Crystals that contain lead: calculated band gap and mean nearest-neighbour distance

Below are 9 crystals that contain lead. For each one, VASP 6.6.1 calculations at the LAK level give the band gap and mean nearest-neighbour distance shown. Whether all of these crystals can be made is a question these calculations do not answer. Some exist only on paper.

| crystal | structure | band gap (eV) | mean nearest-neighbour distance (Å) |
|---|---|---|---|
| MgPb3S4 | Pm-3m | 0.597 | 2.9738 |
| TiPbS3 | P4mm | 0.627 | 2.4246 |
| PbTiO3 | cubic perovskite | 2.196 | 2.1502 |
| BaSrZrPbO6 | F-43m | 2.699 | 2.2796 |
| BaSn2PbO6 | Pmm2 | 1.863 | 2.1965 |
| MgPbSe2 | I4/mcm | 0.595 | 2.7951 |
| BaZr2PbO6 | Pmm2 | 3.994 | 2.1968 |
| Ti2SnPb3O9 | Cm | 2.882 | 2.0501 |
| BaTi2PbO6 | P4/mmm | 2.343 | 2.1582 |

You can see a tendency for the mean nearest-neighbour distance to be smaller where the band gap is larger. BaZr2PbO6 and PbTiO3 go against the tendency. The band gap of BaZr2PbO6 is larger (3.994 eV, compared with 2.196 eV), and still its mean nearest-neighbour distance is larger: 2.1968 Å compared with 2.1502 Å. Averaged over the 6 crystals that contain oxygen, the band gap comes to 2.663 eV. The other crystals give a mean of 0.606 eV. The band gap is largest for BaZr2PbO6, at 3.994 eV, and smallest for MgPbSe2, at 0.595 eV.